# Crystals that contain sulfur: elastic constant C33 and Young's modulus

In the following table, 17 crystals that contain sulfur are compared by their elastic constant C33 and Young's modulus. These values come from calculations with RPBE in SIESTA.

```
crystal,structure,C33 (GPa),Young's modulus (GPa)
Hf2SN2,P6_3/mmc,258,182
TiCdSO2,P4/mmm,114,150
YPbPS,P4/mmm,140,100
Zn2SeS,P-4m2,75,64
CdPb2S3,P-3m1,84,61
BeCdSeS,P3m1,146,60
MgZnSeS,R3m,92,54
ZnHgSeS,R3m,94,52
Mg2SeS,P-4m2,62,52
ZnCdSeS,R3m,88,48
Hg4TeS3,P-4m2,63,44
Cd2SeS,P-4m2,60,44
MgCd3Se2S2,P3m1,74,40
Mg2TeS,R3m,66,40
CdHgSeS,P3m1,68,37
Cd2TeS,R3m,64,37
ZnCd2Te2S,P3m1,69,34
```

As a rough trend, the Young's modulus is higher for crystals whose elastic constant C33 is higher. ZnCd2Te2S and Cd2SeS go against this tendency. ZnCd2Te2S has the higher elastic constant C33 of the two (69 GPa against 60 GPa), but its Young's modulus (34 GPa) is lower than that of Cd2SeS (44 GPa). The highest Young's modulus is found for Hf2SN2 and the lowest for ZnCd2Te2S, with values of 182 GPa and 34 GPa.